Table of density, lattice parameter c and mean nearest-neighbour distance for crystals with the hcp structure

For 8 crystals with the hcp structure, the table gives the density, lattice parameter c and mean nearest-neighbour distance as calculated with SevenNet-0 in SevenNet 0.13.0.

| crystal | density (g/cm³) | c (Å) | mean nearest-neighbour distance (Å) |
|---|---|---|---|
| Cu | 8.94 | 4.17 | 2.554 |
| V | 6.11 | 4.66 | 2.618 |
| Os | 21.99 | 4.35 | 2.698 |
| Pt | 20.59 | 4.58 | 2.807 |
| Au | 18.01 | 4.86 | 2.939 |
| Li | 0.57 | 4.98 | 3.051 |
| Mg | 1.76 | 5.21 | 3.189 |
| Sn | 7.05 | 5.56 | 3.407 |

Sn has the largest mean nearest-neighbour distance in the table (3.407 Å), and Cu has the smallest mean nearest-neighbour distance (2.554 Å). The crystals with a larger mean nearest-neighbour distance mostly also have a larger lattice parameter c. Compared with V, Os has the larger mean nearest-neighbour distance (2.698 Å against 2.618 Å), yet its lattice parameter c is smaller, at 4.35 Å against 4.66 Å.